# Computed data for crystals of space group I4mm: elastic constant C13 and maximum zone-centre phonon frequency without LO shift

We calculated the elastic constant C13 and maximum zone-centre phonon frequency without LO shift of 9 crystals of space group I4mm with PET-OMAD-S in UPET. The table collects the results.

\begin{tabular}{lrr}
\hline
crystal & C13 (GPa) & max. phonon at Γ, no LO shift (cm⁻¹) \\
\hline
BaGa3Pt & 59.34 & 186 \\
CuAgSn & 85.16 & 176 \\
MoSiGe & 91.73 & 346 \\
WSiGe & 96.57 & 357 \\
YSc3InN5 & 104.20 & 639 \\
ZrW3Si7Ge & 105.59 & 387 \\
Zr3Hf3WN7 & 112.21 & 618 \\
TiTaVC3 & 112.95 & 741 \\
ScAlGaN3 & 158.17 & 702 \\
\hline
\end{tabular}

Crystals with a higher maximum zone-centre phonon frequency without LO shift tend to have a higher elastic constant C13. BaGa3Pt runs against this tendency: its maximum zone-centre phonon frequency without LO shift is higher than that of CuAgSn (186 cm⁻¹ vs. 176 cm⁻¹), but its elastic constant C13 is lower (59.34 GPa vs. 85.16 GPa). In the table, the highest maximum zone-centre phonon frequency without LO shift belongs to TiTaVC3 (741 cm⁻¹) and the lowest maximum zone-centre phonon frequency without LO shift to CuAgSn (176 cm⁻¹). For the 3 crystals that contain nitrogen, the mean maximum zone-centre phonon frequency without LO shift is 653 cm⁻¹, compared with 366 cm⁻¹ for the rest.